### Calculated values: effective hole mass, effective electron mass and Debye temperature of crystals that contain cadmium

All values below are calculated results, not measurements: effective hole mass, effective electron mass and Debye temperature of 7 crystals that contain cadmium, obtained with PBE+D3(BJ) using CP2K.

| crystal | structure | hole mass (mₑ) | electron mass (mₑ) | elastic Debye temperature (K) |
|---|---|---|---|---|
| CdS | wurtzite | 0.33 | 0.121 | 207.84 |
| Cd6SeS5 | P-4m2 | 0.28 | 0.106 | 201.03 |
| Cd3HgSe2S2 | Pmm2 | 0.13 | 0.043 | 174.22 |
| CdSe | wurtzite | 0.18 | 0.061 | 170.71 |
| Cd6Te4SeS | P3 | 0.16 | 0.059 | 162.42 |
| Cd2TeSe | P-4m2 | 0.13 | 0.049 | 159.89 |
| CdTe | zinc blende | 0.15 | 0.059 | 151.46 |

The highest Debye temperature in the table belongs to CdS (207.84 K), the lowest to CdTe (151.46 K). Crystals with a larger effective hole mass tend to have a higher Debye temperature as well, though not without exceptions. Compare Cd6Te4SeS with Cd3HgSe2S2: effective hole mass 0.16 mₑ against 0.13 mₑ, so Cd6Te4SeS has the larger effective hole mass. Its Debye temperature, 162.42 K, is still lower than the 174.22 K of Cd3HgSe2S2. Mean Debye temperature: 157.92 K for the 3 crystals that contain tellurium, 188.45 K for the remaining ones.